None of the numbers below were measured. The densities of states near the Fermi level of these 9 crystals of space group P3m1 were calculated with LDA in CP2K 2026.2. The structures themselves were not relaxed in these calculations. That step had been done earlier with PBE. The mean atomic mass is not a calculated result. It follows directly from each crystal's formula.

```
crystal      mean atomic mass (u)  DOS within 0.2 eV of the Fermi level (states/eV per atom)
B4AsPN2                      22.1                                                      0.057
Si3C                         24.1                                                      0.211
Ga2CO                        41.9                                                      0.131
V3Co2NiSi3                   46.0                                                      0.568
TiMoC                        51.9                                                      0.648
In2CO                        64.4                                                      0.200
AlCo2Ag2P                    65.3                                                      0.692
AlCo2Ag2As                   72.6                                                      0.750
Ge2Sn2Pb3C3                 104.0                                                      0.459
```

Of all the crystals here, AlCo2Ag2As has the highest density of states near the Fermi level (0.750 states/eV per atom) and B4AsPN2 the lowest (0.057 states/eV per atom). There is a clear tendency here for a higher density of states near the Fermi level to come with a higher mean atomic mass. Compare V3Co2NiSi3 with In2CO. V3Co2NiSi3 has a higher density of states near the Fermi level, 0.568 states/eV per atom against 0.200 states/eV per atom, and still its mean atomic mass, at 46.0 u, is lower than that of In2CO, at 64.4 u. Averaged over the 3 crystals that contain cobalt, the density of states near the Fermi level is 0.670 states/eV per atom. Averaged over all the others, it is 0.284 states/eV per atom.